What you see in the table are the density and mean nearest-neighbour distance of 12 crystals of space group P4mm that contain copper, calculated with PET-OMAD-S using UPET 0.3.1. Keep in mind that the mean atomic mass comes from the formula, not from the calculations.

\begin{tabular}{lrrr}
\hline
crystal & density (g/cm³) & mean nearest-neighbour distance (Å) & mean atomic mass (u) \\
\hline
Cu3Sn2Bi3 & 10.1 & 2.9124 & 131.87 \\
InCuSn & 8.1 & 2.8891 & 99.03 \\
Cu3Ag3Sn2 & 9.6 & 2.7254 & 93.96 \\
CuAu2Sn & 13.9 & 2.6796 & 144.05 \\
Ti2CuAg & 7.3 & 2.6615 & 66.79 \\
Ti2CuRu & 7.7 & 2.5631 & 65.09 \\
Al2NiCuRu2 & 8.4 & 2.5164 & 63.06 \\
Cu4SbAs & 8.4 & 2.5042 & 75.14 \\
ZnCu & 8.6 & 2.5027 & 64.46 \\
BaCu2AsP & 5.3 & 2.4919 & 74.06 \\
Al10Co2Cu2Ir & 5.0 & 2.4578 & 47.13 \\
Cu3S2 & 5.8 & 2.2842 & 50.95 \\
\hline
\end{tabular}

The density and the mean atomic mass mostly go up together here. Where the density is higher, the mean atomic mass is usually higher too. Not every pair fits. For Al2NiCuRu2 the density is 8.4 g/cm³ and for BaCu2AsP it is 5.3 g/cm³, so Al2NiCuRu2 is ahead there. Its mean atomic mass, however, is lower: 63.06 u for Al2NiCuRu2, 74.06 u for BaCu2AsP. Why is BaCu2AsP less dense than Al2NiCuRu2 when its atoms are heavier? They take up more room (23.20 Å³ per atom against 12.46 Å³), and density is mean atomic mass over volume per atom. That fully accounts for it. The 4 crystals that contain tin have a mean density of 10.4 g/cm³. For the rest, the mean is 7.1 g/cm³.